### Results for crystals that contain nickel: densities of states near the Fermi level

The table below lists the densities of states near the Fermi level of 6 crystals that contain nickel, calculated with revPBE in VASP 6.6.1. The crystal structures had been relaxed with PBEsol before these calculations were carried out. The mean atomic mass needs no calculation, since it follows from the formula alone.

```json
[
  {"crystal": "NiGe (Pnma)", "DOS within 0.2 eV of the Fermi level (states/eV per atom)": 0.27, "mean atomic mass (u)": 65.66},
  {"crystal": "NiPtMo2Si4 (Pm)", "DOS within 0.2 eV of the Fermi level (states/eV per atom)": 0.32, "mean atomic mass (u)": 69.75},
  {"crystal": "Ti2NiPtSi4 (Pm)", "DOS within 0.2 eV of the Fermi level (states/eV per atom)": 0.43, "mean atomic mass (u)": 57.73},
  {"crystal": "MnInNiPt (F-43m)", "DOS within 0.2 eV of the Fermi level (states/eV per atom)": 0.58, "mean atomic mass (u)": 105.88},
  {"crystal": "MnInNiAu (F-43m)", "DOS within 0.2 eV of the Fermi level (states/eV per atom)": 0.56, "mean atomic mass (u)": 106.36},
  {"crystal": "Ta2NiPtSi4 (Pm)", "DOS within 0.2 eV of the Fermi level (states/eV per atom)": 0.51, "mean atomic mass (u)": 91.00}
]
```

There is a general tendency for the mean atomic mass to rise with the density of states near the Fermi level: a higher density of states near the Fermi level mostly goes with a higher mean atomic mass. The trend does not hold everywhere. Compare Ti2NiPtSi4 and NiGe, with a density of states near the Fermi level of 0.43 states/eV per atom and 0.27 states/eV per atom respectively. Although Ti2NiPtSi4 has the higher density of states near the Fermi level, its mean atomic mass of 57.73 u is lower than the 65.66 u found for NiGe.